### Table of density and volume per atom for crystals of space group Pm-3m

The workflow computed density and volume per atom for 14 crystals of space group Pm-3m. It used PBE as the method and the unnamed code as the program. The results are collected in the following table. The chemical formula alone gives the mean atomic mass. It is listed for reference, not as a calculated result.

| crystal | density (g/cm³) | volume per atom (Å³) | mean atomic mass (u) |
|---|---|---|---|
| Zr4W | 7.30 | 25.0 | 110 |
| Cs4I | 2.27 | 96.2 | 132 |
| GaO4 | 3.74 | 11.9 | 27 |
| Cs3KSb | 2.13 | 87.2 | 112 |
| NbRu3C | 10.21 | 13.3 | 82 |
| V3NiMo | 5.77 | 17.7 | 61 |
| Li3NiPd | 3.29 | 18.8 | 37 |
| Zr3SnSe | 5.21 | 30.0 | 94 |
| Si | 2.87 | 16.2 | 28 |
| KSi4I3 | 3.58 | 30.9 | 67 |
| Ga | 5.74 | 20.2 | 70 |
| Sc4Te | 3.65 | 28.0 | 61 |
| La3ScAs4 | 5.68 | 27.8 | 95 |
| CaS4 | 2.79 | 20.0 | 34 |

As a rule, the mean atomic mass is higher in crystals whose volume per atom is larger. KSi4I3 and Zr4W are an example of an exception. Although the volume per atom of KSi4I3 is larger, at 30.9 Å³ against 25.0 Å³, its mean atomic mass is lower, at 67 u against 110 u. A further exception concerns CaS4 and NbRu3C. Of the two, CaS4 has the larger volume per atom: 20.0 Å³ compared with 13.3 Å³. Yet the mean atomic mass of CaS4 is lower than that of NbRu3C: 34 u compared with 82 u.